# Exercise: mean nearest-neighbour distance and density of crystals that contain titanium

The mean nearest-neighbour distance and density of 6 crystals that contain titanium are given below. These values come from calculations with PBEsol in VASP 6.6.1.

| crystal | structure | mean nearest-neighbour distance (Å) | density (g/cm³) |
|---|---|---|---|
| ZrTiNiSi3 | Amm2 | 2.5275 | 5.3 |
| TiTa2B6 | R-3m | 1.9711 | 9.9 |
| Mg4HfTiSe8 | P222_1 | 2.5598 | 4.8 |
| ZrHfTiN3 | C2/m | 2.1805 | 9.2 |
| ZrTiPd2Si4 | Pm | 2.4738 | 6.3 |
| ZrTiPb2O6 | P4/mbm | 2.1247 | 8.3 |

Look at the column for the density. Its largest entry, 9.9 g/cm³, is that of TiTa2B6. Its smallest entry, 4.8 g/cm³, is that of Mg4HfTiSe8. Compare any two crystals in the table. In most cases, the one with the larger mean nearest-neighbour distance has the lower density. An exception to the trend: ZrHfTiN3 has a larger mean nearest-neighbour distance than ZrTiPb2O6 (2.1805 Å against 2.1247 Å), but a higher density (9.2 g/cm³ against 8.3 g/cm³).